### The Fermi velocity and density of states near the Fermi level of crystals that contain tungsten

Calculations with revPBE, performed in FLEUR, provide the Fermi velocity and density of states near the Fermi level of 16 crystals that contain tungsten, which are shown in the table. All structures had first been relaxed using PBEsol, and these calculations start from the relaxed geometries. The mean atomic mass is not a result of the calculations. It follows directly from the chemical formula.

| crystal | mean atomic mass (u) | mean Fermi velocity (×10⁵ m/s) | DOS within 0.2 eV of the Fermi level (states/eV per atom) |
|---|---|---|---|
| HfWCN (P3m1) | 97.1 | 3.6 | 0.366 |
| NbW3 (Cmmm) | 161.1 | 7.5 | 0.406 |
| WMoN2 (P-3m1) | 77.0 | 7.4 | 0.432 |
| HfWSi (P3m1) | 130.1 | 3.5 | 0.469 |
| PtIrW2 (Pmm2) | 188.7 | 5.5 | 0.473 |
| NbWMo (P3m1) | 124.2 | 7.7 | 0.491 |
| NbWMo2 (Heusler) | 117.2 | 6.9 | 0.492 |
| WN (WC type) | 98.9 | 7.1 | 0.509 |
| AgPtW2 (Pmm2) | 167.7 | 4.1 | 0.521 |
| WMo (Cmmm) | 139.9 | 7.8 | 0.536 |
| NbW (Cmme) | 138.4 | 6.3 | 0.616 |
| CoNiW2 (Pmmm) | 121.3 | 3.9 | 0.668 |
| WN (wurtzite) | 98.9 | 4.0 | 0.671 |
| TaNbW2 (P2/m) | 160.4 | 5.8 | 0.686 |
| CoW (Pmma) | 121.4 | 3.8 | 0.844 |
| RuW (P4/mmm) | 142.5 | 6.2 | 0.955 |

No clear connection between the density of states near the Fermi level and the Fermi velocity can be seen among these crystals. The crystals HfWSi and PtIrW2 have nearly the same density of states near the Fermi level (0.469 states/eV per atom and 0.473 states/eV per atom), but clearly different values of Fermi velocity (3.5 ×10⁵ m/s and 5.5 ×10⁵ m/s). The 4 crystals that contain molybdenum have a mean Fermi velocity of 7.5 ×10⁵ m/s, compared with 5.1 ×10⁵ m/s for the others. Of all the entries, HfWSi shows the lowest Fermi velocity and WMo the highest, with values of 3.5 ×10⁵ m/s and 7.8 ×10⁵ m/s respectively.